Crystals with the cubic perovskite structure and their calculated volume per atom, Poisson's ratio and longitudinal speed of sound

The entries in the table are the volume per atom, Poisson's ratio and longitudinal speed of sound of 14 crystals with the cubic perovskite structure, computed with r2SCAN in VASP.

```
crystal	volume per atom (Å³)	Poisson's ratio	longitudinal speed of sound (km/s)
CaMoO3	12.2	0.35	7.74
AlGaO3	9.5	0.33	7.63
BaTiO3	12.8	0.23	7.50
LaScO3	13.3	0.26	7.22
BaFeO3	12.2	0.25	6.65
LaCuO3	11.3	0.28	6.63
CsSbO3	14.1	0.19	6.18
BaWO3	13.3	0.29	6.06
PbZrO3	14.3	0.29	5.97
RbMgF3	13.3	0.23	5.94
KCoF3	13.1	0.39	5.60
NbPbO3	13.4	0.40	5.38
CsMgF3	14.7	0.25	5.23
MnTlF3	15.2	0.33	4.12
```

The largest volume per atom in the table belongs to MnTlF3 (15.2 Å³), the smallest to AlGaO3 (9.5 Å³). If the crystals are compared in pairs, the one with the higher longitudinal speed of sound mostly has the smaller volume per atom. CsSbO3 and KCoF3 show that the rule can fail. The longitudinal speed of sound is higher for CsSbO3 (6.18 km/s) than for KCoF3 (5.60 km/s), whereas the volume per atom is larger for CsSbO3 (14.1 Å³) than for KCoF3 (13.1 Å³). The mean volume per atom is 14.1 Å³ for the 4 crystals that contain fluorine and 12.6 Å³ for all other crystals in the table.